# Films with (110) faces that contain germanium: work function and density of states near the Fermi level

With PBEsol in VASP 6.6.1, the work function and density of states near the Fermi level were calculated for 21 films with (110) faces that contain germanium. The table collects the results.

| crystal | crystal structure | film | work function (eV) | DOS within 0.2 eV of the Fermi level (states/eV per atom) |
|---|---|---|---|---|
| ZnCo2Ge(110) | Heusler | 6.0 Å | 4.91 | 0.95 |
| LaPtGe(110) | I4_1md | 7.5 Å | 3.60 | 0.73 |
| GeSn2(110) | – | 12 Å, Ge at the surface | 4.69 | 0.68 |
| LaNi2SiGe(110) | I4mm | 6.2 Å | 3.80 | 0.66 |
| NiRuGe2(110) | P4/mmm | 8.6 Å | 4.68 | 0.65 |
| CoGe(110) | CsCl type | 12.2 Å | 4.70 | 0.65 |
| WGe2(110) | I4/mmm | 9.4 Å | 4.47 | 0.64 |
| MnRh2Ge(110) | Heusler | 4.3 Å | 4.71 | 0.64 |
| FeNi2SiGe2(110) | – | 8 Å, Fe at the surface | 4.61 | 0.61 |
| TiNi2SiGe2(110) | – | 8 Å, Ti at the surface | 4.18 | 0.56 |
| TiTaSi3Ge(110) | – | 8 Å, Ge at the surface | 4.26 | 0.54 |
| HfTiSi2Ge2(110) | F222 | 4.3 Å | 4.17 | 0.50 |
| WMoSi3Ge(110) | P4mm | 9.1 Å | 4.38 | 0.50 |
| WSiGe(110) | I4mm | 18.4 Å | 4.42 | 0.48 |
| NiRu2Si2Ge(110) | P4/mmm | 8.4 Å | 4.87 | 0.48 |
| Ru2SiGe(110) | P4/mmm | 8.3 Å | 4.90 | 0.47 |
| GeSnSb2(110) | I-42d | 8.6 Å | 4.29 | 0.45 |
| Ge3Sn4(110) | C2/m | 8.0 Å | 4.22 | 0.43 |
| LiPd2Ge(110) | Heusler | 8.5 Å | 4.30 | 0.39 |
| Ni2SiGe(110) | Pmc2_1 | 8.7 Å | 4.69 | 0.37 |
| Al6Ni5Ru5Ge4(110) | – | 10 Å, Ge at the surface | 4.77 | 0.35 |

The highest density of states near the Fermi level in the table belongs to ZnCo2Ge(110), at 0.95 states/eV per atom, and the lowest to Al6Ni5Ru5Ge4(110), at 0.35 states/eV per atom. In this table, density of states near the Fermi level and work function show no clear relation. With density of states near the Fermi level values of 0.66 states/eV per atom and 0.65 states/eV per atom, LaNi2SiGe(110) and CoGe(110) are almost alike in this respect. Their work function, however, differs clearly, at 3.80 eV and 4.70 eV.